## Crystals that contain nickel: formation energy, maximum atomic spin moment and volume per atom

The following 9 crystals that contain nickel are listed with their formation energy, maximum atomic spin moment and volume per atom, as calculated with PBE in the program VASP.

| crystal | formation energy (eV/atom) | max. spin moment of an atom (μB) | volume per atom (Å³) |
|---|---|---|---|
| La4Ni3Sn8 (Pmm2) | −0.66 | 0.00 | 25.1 |
| NiRuC (Fdd2) | 0.20 | 0.00 | 10.7 |
| Zr2Fe3Ni (P6_3/mmc) | −0.30 | 1.68 | 14.2 |
| Rb3KNi2O4 (Amm2) | −1.15 | 1.21 | 23.0 |
| Ni2Cu5 (R-3m) | 0.01 | 0.23 | 11.6 |
| Co8Ni5B4 (Cmmm) | −0.07 | 1.11 | 9.5 |
| MnFeCoNi (Amm2) | −0.01 | 3.27 | 11.8 |
| Sc2Ti5Ni21 (P-3m1) | −0.46 | 0.00 | 11.9 |
| Zr2Cr2Ni2Si5 (Ibam) | −0.53 | 0.00 | 13.8 |

The volume per atom ranges from 9.5 Å³ for Co8Ni5B4 to 25.1 Å³ for La4Ni3Sn8. The volume per atom and the formation energy broadly move in opposite directions: where the volume per atom is larger, the formation energy is mostly lower. The trend does not hold everywhere. Compared with Co8Ni5B4, Ni2Cu5 has a larger volume per atom (11.6 Å³ against 9.5 Å³), but its formation energy is higher (0.01 eV/atom against −0.07 eV/atom).